Values of band gap on the k-point mesh and net spin moment per atom calculated for crystals of four elements

Below are the band gap on the k-point mesh and net spin moment per atom of 15 crystals of four elements, obtained from PBE+U calculations in VASP. Gaps under 0.1 eV are given as zero.

```
crystal              gap on the k-point mesh (eV)  net moment per atom (μB)
CrCd3RhO6 (R-3c)                             0.12                      0.00
CsMg2V3O10 (P4/mmm)                          0.00                      0.00
Sr4TaMnO8 (Cmmm)                             1.29                      0.00
Cs2CoAuF6 (R-3m)                             0.55                      0.00
Ni2PbSb3O8 (Ama2)                            0.00                      0.01
CoNi9Cu2O16 (P-4m2)                          0.00                      0.04
Li2CrOF4 (Cmcm)                              0.00                      0.25
Li2CrCoF7 (C2/m)                             2.85                      0.27
Rb2KMnF6 (I4/mmm)                            1.75                      0.40
RbFeCu2O3 (Pnma)                             0.00                      0.47
VMnO2F4 (P3_1)                               1.40                      0.50
EuHfTlF7 (Cmcm)                              1.43                      0.70
CrFeAgF6 (P4_2nm)                            2.06                      0.78
Mn5Ga2FeO12 (Cm)                             0.00                      1.15
Gd10Zn4Ru3Os3 (R3)                           0.00                      3.58
```

Averaged over the 7 crystals that contain fluorine, the band gap on the k-point mesh is 1.43 eV, against 0.18 eV for the rest. The band gap on the k-point mesh and the net spin moment per atom show no clear relation in this table.